# Table of volume per atom and density for crystals of four elements

For 14 crystals of four elements I computed the volume per atom and density with PBE. The calculations were carried out in the unnamed code, and the table summarizes the results. The mean atomic mass is given for reference and comes from the chemical formula, not from any calculation. Compared with experiment, PBE typically yields slightly larger volumes and thus slightly lower densities. These calculations leave open whether each crystal can be made. Some of the structures exist only on paper.

```
crystal,structure,volume per atom (Å³),mean atomic mass (u),density (g/cm³)
SrTi2PbO6,Pmn2_1,12.332,49,6.552
CaZr2PbO6,Cmmm,13.984,53,6.243
ZrHfTi2O8,Pmmm,11.865,41,5.755
AlGaAsP,Cm,22.195,51,3.789
Y2HfNbO7,Cm,13.839,51,6.122
Eu4HgSnS6,P-3m1,25.332,93,6.116
Ba2ScSbO6,P4/mmm,14.331,54,6.227
TiTaNb3Ru5,Pm,15.703,101,10.711
Ti2Ta2Si3Ge,Pm,15.909,77,8.018
Sc3Al2GaN6,R3,12.752,29,3.718
Mg4Zn2CdO7,C2/m,10.426,32,5.147
BaMgCd4Sb4,P2/m,30.449,110,5.990
LuScAu2Sn2,P-4m2,23.822,142,9.890
ScZn4InO7,P6_3/mmc,12.784,41,5.328
```

Crystals with a higher mean atomic mass tend to have a higher density as well, although the trend is not strict. The trend breaks down for BaMgCd4Sb4 relative to SrTi2PbO6. Its mean atomic mass is higher, at 110 u against 49 u, but its density is lower, at 5.990 g/cm³ against 6.552 g/cm³. That BaMgCd4Sb4 is less dense than SrTi2PbO6 even though its atoms are heavier is explained by the space they occupy, 30.449 Å³ per atom compared with 12.332 Å³ for SrTi2PbO6.